The density, mean nearest-neighbour distance and formation energy of 16 crystals that contain aluminium were computed at the PET-MAD-S 1.6 level with UPET. The table below collects the results. Mean atomic masses were taken from the formulas and did not come from the calculations.

```
crystal     structure  density (g/cm³)  mean nearest-neighbour distance (Å)  mean atomic mass (u)  formation energy (eV/atom)
BaAlGe          P-6m2              4.6                                 2.88                 78.98                     -0.5874
BaLaAl2Ge2       Pmm2              5.1                                 2.79                 79.24                     -0.6548
TiTaAl6         P-6m2              5.2                                 2.72                 48.84                     -0.2527
Al2BiSb         P-4m2              5.2                                 2.71                 96.18                     -0.1281
YAlSe3           R-3c              5.1                                 2.59                 70.56                     -1.3938
TiAl6Ru3         Amm2              6.0                                 2.57                 51.30                     -0.5965
Al2Ir          P4/mmm              8.1                                 2.54                 82.06                     -0.7534
Al2GaBSb4        P3m1              4.9                                 2.52                 77.69                      0.0270
AlInAs2          Ima2              4.7                                 2.50                 72.91                     -0.4788
AlCdS2Cl         P2/m              3.5                                 2.44                 47.79                     -0.9586
Zr6AlSiC4       P-6m2              5.8                                 2.41                 54.20                     -0.9200
Al3Ga3AsP5       Pmm2              3.5                                 2.37                 43.33                     -0.6077
AlBSbP           P3m1              4.1                                 2.16                 47.63                     -0.1521
ScAlIn4N6          Cm              5.9                                 2.05                 51.27                     -0.6296
Li2AlAuN2      Pmn2_1              6.2                                 2.02                 44.31                     -0.4950
Al2InB3N6          Cm              4.4                                 1.66                 23.77                     -0.7827
```

At 2.88 Å, BaAlGe showed the largest mean nearest-neighbour distance of the table. Al2InB3N6 showed the smallest mean nearest-neighbour distance, at 1.66 Å. Crystals with a higher mean atomic mass mostly had a larger mean nearest-neighbour distance as well. Al2GaBSb4 was an exception when compared with TiTaAl6. Its mean atomic mass was higher, 77.69 u against 48.84 u, and yet its mean nearest-neighbour distance was smaller, 2.52 Å against 2.72 Å. Al2BiSb also departed from the tendency when compared with BaAlGe. Its mean atomic mass was higher (96.18 u against 78.98 u), but its mean nearest-neighbour distance was smaller (2.71 Å against 2.88 Å). TiAl6Ru3 and ScAlIn4N6 had nearly the same mean atomic mass (51.30 u and 51.27 u), but their mean nearest-neighbour distance differed clearly (2.57 Å against 2.05 Å).